For 12 crystals of space group P-62m, we calculated the formation energy, mean nearest-neighbour distance and density with PBEsol, using Quantum ESPRESSO 7.5, and collect the results here. Unlike the other columns, the mean atomic mass follows directly from the formula.

<table>
<tr><th>crystal</th><th>formation energy (eV/atom)</th><th>mean nearest-neighbour distance (Å)</th><th>density (g/cm³)</th><th>mean atomic mass (u)</th></tr>
<tr><td>ScV3As5</td><td>0.04</td><td>2.379</td><td>4.64</td><td>63.60</td></tr>
<tr><td>NbGaP</td><td>−0.37</td><td>2.577</td><td>6.97</td><td>64.53</td></tr>
<tr><td>CaCdGe</td><td>−0.54</td><td>2.852</td><td>5.63</td><td>75.04</td></tr>
<tr><td>NiMoP</td><td>−0.32</td><td>2.418</td><td>8.05</td><td>61.87</td></tr>
<tr><td>NbMnSi</td><td>−0.62</td><td>2.437</td><td>7.26</td><td>58.64</td></tr>
<tr><td>NaS</td><td>−0.85</td><td>2.507</td><td>2.07</td><td>27.52</td></tr>
<tr><td>Ta4Nb2C3N3</td><td>−0.84</td><td>2.225</td><td>12.50</td><td>82.31</td></tr>
<tr><td>TaC</td><td>−0.15</td><td>2.155</td><td>13.48</td><td>96.48</td></tr>
<tr><td>Pd2Si</td><td>−0.75</td><td>2.457</td><td>9.59</td><td>80.31</td></tr>
<tr><td>V3Cu2TeS6</td><td>−0.78</td><td>2.304</td><td>5.21</td><td>49.99</td></tr>
<tr><td>V3Au2TeS6</td><td>−0.79</td><td>2.353</td><td>7.18</td><td>72.23</td></tr>
<tr><td>V3Ag2TeS6</td><td>−0.83</td><td>2.372</td><td>5.62</td><td>57.38</td></tr>
</table>

As the density rises, the mean atomic mass mostly rises too, though not in every case. Compare NiMoP and CaCdGe: NiMoP has the higher density, 8.05 g/cm³ against 5.63 g/cm³, yet its mean atomic mass of 61.87 u is lower than the 75.04 u found for CaCdGe. The volume per atom of CaCdGe, 22.13 Å³, exceeds that of NiMoP, 12.76 Å³. This is why CaCdGe is the less dense crystal, even with heavier atoms. Down the group, the density rises at every step: V3Cu2TeS6 5.21 g/cm³, V3Ag2TeS6 5.62 g/cm³, V3Au2TeS6 7.18 g/cm³. Of all entries, TaC has the highest density, at 13.48 g/cm³, and NaS the lowest, at 2.07 g/cm³. Mean density: 5.02 g/cm³ for the 4 crystals that contain sulfur, 8.52 g/cm³ for the others. These results say nothing about whether each crystal can be made, and some are known only on paper.